# Point defects in crystals that contain tantalum compared by maximum shift of a host atom and defect formation energy

Calculated values of maximum shift of a host atom and defect formation energy for 10 point defects in crystals that contain tantalum are collected in the table. The calculations used PET-OMat-S in UPET.

| crystal | crystal structure | defect | max. shift of a host atom (Å) | defect formation energy (eV) |
|---|---|---|---|---|
| TaNiSi | half-Heusler | Ta vacancy, cell of 23 atoms | 0.1 | −1.1 |
| TaWMo | I4mm | Mo-on-Ta antisite, cell of 27 atoms | 0.0 | 0.3 |
| Ta4ZnSiC2 | P-6m2 | Ta interstitial, cell of 33 atoms | 1.9 | 0.6 |
| TaW2MoN4 | P3m1 | Ta vacancy, cell of 31 atoms | 1.5 | 1.3 |
| TaNbAl6 | C2/m | Al vacancy (next to 8 Al, 3 Nb and 1 Ta), cell of 23 atoms | 0.1 | 2.2 |
| Li2TaNbO6 | R3 | Nb-on-Li antisite (site 1 of 2), cell of 40 atoms | 0.2 | 2.5 |
| Ta6CN2 | P312 | N vacancy (site 1 of 2), cell of 26 atoms | 0.0 | 3.6 |
| TaWMo5P7 | P3m1 | Ta-on-P antisite (site 3 of 7), cell of 42 atoms | 0.4 | 4.0 |
| TaNbVC3 | C2/m | Ta vacancy, cell of 23 atoms | 0.1 | 4.4 |
| Sr2TaAlO6 | Fm-3m | Sr-on-Al antisite, cell of 40 atoms | 0.7 | 6.3 |

The defect formation energy does not follow the maximum shift of a host atom in any clear way across these crystals. For these energies, the defects are neutral and the pure elements serve as the source and sink of atoms.